## Crystals that contain lithium: densities of states near the Fermi level

Below you'll find densities of states near the Fermi level of 8 crystals that contain lithium, as calculated with SCAN in GPAW. Structures came from an earlier relaxation with PBE. Unlike the other columns, the mean atomic mass follows from the formula alone.

```
crystal	structure	DOS within 0.2 eV of the Fermi level (states/eV per atom)	mean atomic mass (u)
Li2Au	R3m	0.3	70.28
Li5Sn2	R-3m	0.2	38.87
Li2HfCoP2	P-4m2	0.2	52.21
Li2MnCoP2	P-4m2	0.5	31.62
LiBC5	Amm2	0.0	11.11
LiInPCl	P-6m2	0.8	47.05
LiAg	I4_1/amd	0.3	57.41
LiFeP	P4/nmm	0.5	31.25
```

Of all entries, LiInPCl shows the highest density of states near the Fermi level, 0.8 states/eV per atom, and LiBC5 the lowest, 0.0 states/eV per atom. Comparing density of states near the Fermi level with mean atomic mass across the table, I don't see a clear pattern.